Here we look at 7 point defects in crystals that contain oxygen. For each one, SevenNet-l3i5 calculations in SevenNet gave the change in volume per atom and distance to the site's neighbours shown in the table.

| crystal | crystal structure | defect | change in volume (%) | mean distance to neighbours (Å) |
|---|---|---|---|---|
| SrWO4 | I4_1/amd | 25% V | -1.32 | 1.7442 |
| ZrHfTi2O8 | Cmm2 | 25% V | -0.45 | 1.9824 |
| LiTaGeO5 | C2/c | Co-doped, cell of 32 atoms | 0.42 | 2.0211 |
| MgZn5O6 | Cm | 6.67% Fe | 0.35 | 2.0339 |
| MgAlInO4 | R3m | Zn-doped, cell of 28 atoms | 2.30 | 2.0567 |
| SiSn3O8 | R-3 | F-doped, cell of 24 atoms | 7.25 | 2.2157 |
| MgZn2CdO4 | Pm | 25% F | 4.21 | 2.2475 |

Crystals with a larger change in volume per atom mostly have a larger distance to the site's neighbours as well. MgZn5O6 with 6.67% Fe and Co-doped LiTaGeO5 break the rule: Co-doped LiTaGeO5 has a larger change in volume per atom (0.42 % against 0.35 %) and still a smaller distance to the site's neighbours (2.0211 Å against 2.0339 Å). F-doped SiSn3O8 has the largest change in volume per atom, 7.25 %, and SrWO4 with 25% V the smallest, -1.32 %.